**Crystals of space group P4_2/mnm: bulk modulus, Poisson's ratio and Young's modulus**

This entry covers 12 crystals of space group P4_2/mnm. Their bulk modulus, Poisson's ratio and Young's modulus were calculated with PBEsol, using the unnamed plane-wave code.

\begin{tabular}{lrrr}
\hline
crystal & bulk modulus (GPa) & Poisson's ratio & Young's modulus (GPa) \\
\hline
CdO & 91.70 & 0.43 & 38.9 \\
LuPd4P2 & 167.78 & 0.42 & 84.4 \\
ZnO & 133.53 & 0.38 & 93.0 \\
MgO & 111.01 & 0.35 & 98.4 \\
MgCu4P2 & 124.12 & 0.33 & 129.2 \\
LuPt4P2 & 197.68 & 0.39 & 136.3 \\
MgBi2O6 & 133.67 & 0.29 & 164.6 \\
MgSb2O6 & 173.29 & 0.27 & 243.7 \\
ZrO2 & 210.29 & 0.30 & 246.9 \\
NbNi4P2 & 238.11 & 0.32 & 257.6 \\
LuCo4P2 & 224.11 & 0.29 & 287.9 \\
TiO2 & 228.09 & 0.29 & 288.8 \\
\hline
\end{tabular}

CdO has the highest Poisson's ratio in the table, at 0.43. MgSb2O6 has the lowest, at 0.27. In this table, the Poisson's ratio tends to be lower where the Young's modulus is higher. NbNi4P2 has a higher Young's modulus than MgBi2O6, at 257.6 GPa against 164.6 GPa. Yet its Poisson's ratio is higher, at 0.32 against 0.29.